# Volume per atom, density of states near the Fermi level and Fermi velocity computed for a set of crystals of three elements

This table holds the volume per atom, density of states near the Fermi level and Fermi velocity for 11 crystals of three elements. None of it is measured: the numbers were computed with PBEsol, using VASP 6.6.1.

\begin{tabular}{lrrr}
\hline
crystal & volume per atom (Å³) & DOS within 0.2 eV of the Fermi level (states/eV per atom) & mean Fermi velocity (×10⁵ m/s) \\
\hline
CuSbSe2 (P3m1) & 25.0 & 0.500 & 3.99 \\
TaVTe2 (R-3m) & 19.2 & 1.234 & 3.08 \\
Ag2AuSn (P4/mmm) & 18.3 & 0.314 & 11.14 \\
InAgAu2 (F-43m) & 17.9 & 0.269 & 13.22 \\
MgAl2Ga (I-4m2) & 17.4 & 0.364 & 12.33 \\
ScNbGa2 (P4/mmm) & 16.8 & 0.683 & 2.92 \\
TaAl2W (P4/mmm) & 15.7 & 0.606 & 4.81 \\
Li2InNi (F-43m) & 14.3 & 0.461 & 6.85 \\
TiNiPt (Imm2) & 13.5 & 0.687 & 3.17 \\
CoNiRu2 (Cm) & 11.9 & 1.303 & 3.10 \\
ScTaH2 (Pmmm) & 11.2 & 0.380 & 3.51 \\
\hline
\end{tabular}

Crystals with a higher Fermi velocity tend to have a lower density of states near the Fermi level, though this is a tendency and not a strict rule. For TaAl2W and ScTaH2 the rule breaks down. The Fermi velocity is 4.81 ×10⁵ m/s for TaAl2W and 3.51 ×10⁵ m/s for ScTaH2, while the density of states near the Fermi level is 0.606 states/eV per atom for TaAl2W and 0.380 states/eV per atom for ScTaH2, so the density of states near the Fermi level of TaAl2W is higher. Of all the entries, CoNiRu2 has the highest density of states near the Fermi level, at 1.303 states/eV per atom, and InAgAu2 has the lowest, at 0.269 states/eV per atom.